### Calculated density, band gap and formation energy of crystals that contain oxygen

This page gathers density, band gap and formation energy for 9 crystals that contain oxygen. None of these numbers are measured. They come from rev-vdW-DF2 calculations run in VASP 6.6.1.

```
crystal           density (g/cm³)  band gap (eV)  formation energy (eV/atom)
IrSO (P3m1)                   9.2           0.00                      -0.415
TaInPb2O6 (Pmm2)              9.2           2.55                      -2.009
NiPtO4 (P2/m)                 8.1           0.31                      -0.711
CdCoO2 (P4/mmm)               7.4           0.00                      -0.901
Sn2PbO3 (P4/nmm)              7.2           0.45                      -1.375
GeSn7O8 (Cm)                  6.1           1.30                      -1.309
SnO (Pmn2_1)                  5.9           1.43                      -1.373
MgGeSn2O6 (R3)                5.7           1.89                      -1.852
Ni2SI2O (Pmm2)                5.5           0.00                      -0.444
```

Crystals with a larger band gap tend to have a lower formation energy, though not in every case. An example that breaks the pattern: NiPtO4 (band gap 0.31 eV, formation energy -0.711 eV/atom) and CdCoO2 (band gap 0.00 eV, formation energy -0.901 eV/atom). Although the band gap of NiPtO4 is larger, its formation energy is higher. IrSO comes out on top in formation energy, at -0.415 eV/atom, while TaInPb2O6 sits at the bottom with -2.009 eV/atom. Averaged over the 4 crystals that contain tin, the formation energy is -1.477 eV/atom, compared with -0.896 eV/atom for the rest. Calculations of this kind do not tell us whether all of these crystals can actually be made. Some of them exist only on paper.